The following 7 point defects in crystals that contain silicon are listed with their maximum atomic spin moment and maximum gap near the Fermi level, as calculated with PBE+D3 in the program GPAW 26.7.0. The calculations start from structures that had already been relaxed with PBE.

| crystal | crystal structure | defect | max. spin moment of an atom (μB) | max. gap near the Fermi level (eV) |
|---|---|---|---|---|
| Si2GeN4 | Pm | Si vacancy (site 1 of 4), cell of 27 atoms | 0.333 | 2.6 |
| MgZnSiGeO6 | R3 | Ge vacancy, cell of 39 atoms | 0.331 | 2.8 |
| SiS2 | – | In-doped, sheet, cell of 24 atoms | 0.159 | 3.1 |
| SnSiO4 | C222_1 | H interstitial, cell of 25 atoms | 0.258 | 1.8 |
| SiGeO4 | I-4 | Ga-doped, +2.25% biaxial strain in the (001) plane, cell of 24 atoms | 0.122 | 4.1 |
| Cd3SiO5 | P4/nmm | Cd vacancy (5-fold site), cell of 35 atoms | 0.360 | 0.8 |
| SiO2 | P4_12_12 | 25% Sb | 0.179 | 3.3 |

Among these crystals, the maximum atomic spin moment is largest for the Cd vacancy in Cd3SiO5 and smallest for Ga-doped SiGeO4, at 0.360 μB and 0.122 μB respectively. As a rule, a larger maximum atomic spin moment goes with a smaller maximum gap near the Fermi level, though the pattern is not strict. The trend does not hold everywhere. Compared with the H interstitial in SnSiO4, the Si vacancy in Si2GeN4 has a larger maximum atomic spin moment (0.333 μB against 0.258 μB), but its maximum gap near the Fermi level is larger (2.6 eV against 1.8 eV).